## Calculated densities of states near the Fermi level of crystals that contain silicon

The densities of states near the Fermi level of 7 crystals that contain silicon appear in the table that follows. They come from calculations with RPBE, carried out in SIESTA 5.4.2. All geometries were taken from earlier relaxations with PBE. The mean atomic mass listed here is fixed by the formula and is not part of the computed data.

<table>
<tr><th>crystal</th><th>mean atomic mass (u)</th><th>DOS within 0.2 eV of the Fermi level (states/eV per atom)</th></tr>
<tr><td>Pt2SiGe (P2_1/m)</td><td>122.7</td><td>0.263</td></tr>
<tr><td>CoNiRuSi6 (I4mm)</td><td>43.0</td><td>0.398</td></tr>
<tr><td>Si3Ge5Sn2 (R3m)</td><td>68.5</td><td>0.046</td></tr>
<tr><td>Fe2Co4SiPb (R-3m)</td><td>72.8</td><td>0.648</td></tr>
<tr><td>Pd5PtSiGe2 (Pm)</td><td>100.1</td><td>0.221</td></tr>
<tr><td>Si3GeC6 (Cm)</td><td>22.9</td><td>0.160</td></tr>
<tr><td>HfTiSi4 (F222)</td><td>56.4</td><td>0.342</td></tr>
</table>

At one end of the range of densities of states near the Fermi level stands Fe2Co4SiPb, with 0.648 states/eV per atom. At the other end is Si3Ge5Sn2, with 0.046 states/eV per atom. Knowing the density of states near the Fermi level of a crystal in this table tells us little about its mean atomic mass. Averaged over the 4 crystals that contain germanium, the density of states near the Fermi level comes to 0.173 states/eV per atom, compared with 0.463 states/eV per atom for the rest.